### Calculated elastic constant C44 and net spin moment per atom of crystals of three elements

Each row of the table is one of 7 crystals of three elements. The columns give the elastic constant C44 and net spin moment per atom. All entries were obtained with PBEsol in the unnamed plane-wave code.

| crystal | structure | C44 (GPa) | net moment per atom (μB) |
|---|---|---|---|
| Li3CrS4 | P-43m | 2 | 0.1 |
| Mn3AlPt4 | Im-3m | 107 | 1.6 |
| Mn3AlCo4 | Im-3m | 164 | 1.5 |
| CoPtF6 | R-3 | 49 | 0.4 |
| MgCr2Se4 | spinel | 34 | 0.9 |
| Fe4Co3Pt | Im-3m | 142 | 2.1 |
| PaBaO3 | cubic perovskite | 6 | 0.2 |

The highest elastic constant C44 in the table belongs to Mn3AlCo4, with 164 GPa. The lowest belongs to Li3CrS4, with 2 GPa. In most pairs of crystals, the one with the higher elastic constant C44 also has the larger net spin moment per atom. Compare Mn3AlCo4 with Mn3AlPt4. Mn3AlCo4 has the higher elastic constant C44 of the two, 164 GPa against 107 GPa. Its net spin moment per atom is still smaller, 1.5 μB against 1.6 μB. This pair is an exception. Taken together, the 3 crystals that contain cobalt average 118 GPa in elastic constant C44. The remaining crystals average 37 GPa.